### Band gap, bulk modulus and volume per atom of crystals that contain silver

We ran AM05 calculations in SIESTA for 8 crystals that contain silver. The table shows the resulting band gap, bulk modulus and volume per atom. Unlike the other columns, the mean atomic mass follows directly from the formula.

```
crystal       structure  band gap (eV)  bulk modulus (GPa)  mean atomic mass (u)  volume per atom (Å³)
Cd2AgAuPb2         F222           0.00                  68                157.34                 23.16
NaAg2            P6/mmm           0.00                  57                 79.58                 19.11
Ag5Sn               R32           0.00                 111                109.68                 17.60
MgAg          CsCl type           0.00                  71                 66.09                 17.90
Cu3Ag        Cu3Au type           0.00                 159                 74.63                 12.69
InCd2AgSe4        I-42m           0.25                  54                 95.42                 28.12
NaGa2AgTe4          I-4           0.75                  33                 97.59                 32.71
AgBr        zinc blende           1.35                  32                 93.89                 30.26
```

In bulk modulus, AgBr sits at the bottom with 32 GPa. Cu3Ag sits at the top with 159 GPa. A larger volume per atom tends to go with a lower bulk modulus. The trend fails for Cd2AgAuPb2 and NaAg2. Cd2AgAuPb2 has the larger volume per atom of the two, 23.16 Å³ against 19.11 Å³. Still, its bulk modulus is higher, at 68 GPa against 57 GPa.